## The change in volume per atom, density of states near the Fermi level and distance to the site's neighbours of point defects in crystals that contain niobium

For 13 point defects in crystals that contain niobium, the table gives the change in volume per atom, density of states near the Fermi level and distance to the site's neighbours as calculated with r2SCAN in GPAW.

```
crystal     crystal structure                      defect  change in volume (%)  DOS within 0.4 eV of the Fermi level (states/eV per atom)  mean distance to neighbours (Å)
ZrHf4NbN6                P3m1                      25% Pb                 13.27                                                       0.28                           3.1167
Ta2NbIr               Heusler                    12.5% Pd                  0.23                                                       0.53                           2.8171
NbGa3                  I4/mmm                      20% Mo                 -0.93                                                       0.21                           2.8011
Ta3NbC4                 P-6m2  Cl-doped, cell of 32 atoms                  3.69                                                       0.36                           2.5697
TaNbN2                  P-3m1                       25% S                 10.01                                                       0.42                           2.5083
TaNb5N6                   R32                      20% Bi                  7.14                                                       0.30                           2.4615
HfTaNb2C4                Cmmm                       25% O                  0.24                                                       0.27                           2.3596
TaNb3C2N2                Pmm2                       25% O                  0.10                                                       0.45                           2.2772
TiTaNb2C4                P2/m                      25% Hf                  1.46                                                       0.30                           2.2621
TaNbC2                 P4/mmm  Hf-doped, cell of 32 atoms                  0.66                                                       0.33                           2.2552
ZrTi3Nb2N6             P4/mmm                     16.7% C                  0.84                                                       0.39                           2.1595
Ti3NbC2                  Imm2                    16.7% Ta                  0.09                                                       0.61                           2.1408
NbSi5C6                  P3m1                     16.7% B                  1.98                                                       0.05                           2.0765
```

In this table, the change in volume per atom and the density of states near the Fermi level show no clear connection. No crystal in the table exceeds the density of states near the Fermi level of Ti3NbC2 with 16.7% Ta (0.61 states/eV per atom), and none falls below that of NbSi5C6 with 16.7% B (0.05 states/eV per atom).